# Crystals of space group Pmm2 compared by maximum zone-centre phonon frequency without LO shift, shear modulus, mean nearest-neighbour distance and formation energy

We report maximum zone-centre phonon frequency without LO shift, shear modulus, mean nearest-neighbour distance and formation energy of 10 crystals of space group Pmm2, all computed with PET-OMAD-S using UPET.

| crystal | max. phonon at Γ, no LO shift (cm⁻¹) | shear modulus (GPa) | mean nearest-neighbour distance (Å) | formation energy (eV/atom) |
|---|---|---|---|---|
| Lu2Al3In3 | 238.1 | 33.2 | 2.9660 | −0.3395 |
| Ag3Hg3Sn2 | 142.0 | 7.7 | 2.9277 | 0.0305 |
| In2Cd3Pt3 | 182.8 | 27.1 | 2.8610 | −0.1930 |
| PtIrW2 | 188.9 | 158.0 | 2.7307 | −0.2847 |
| Ti2TaAl5 | 353.5 | 73.2 | 2.7297 | −0.3547 |
| Ge5Sn7 | 227.6 | 22.1 | 2.6478 | 0.0443 |
| Ti3WSi4 | 444.2 | 73.9 | 2.6094 | −0.4750 |
| GaCu6Ge | 242.2 | 46.4 | 2.5552 | −0.0838 |
| Ga3InSbP3 | 342.2 | 32.5 | 2.4238 | −0.2449 |
| NbVN2 | 612.9 | 208.4 | 2.1115 | −1.3144 |

A higher formation energy tends to go with a lower shear modulus. Compared with Ti2TaAl5, PtIrW2 has a higher formation energy, −0.2847 eV/atom against −0.3547 eV/atom, but a higher shear modulus, 158.0 GPa against 73.2 GPa. The shear modulus ranges from 7.7 GPa for Ag3Hg3Sn2 to 208.4 GPa for NbVN2.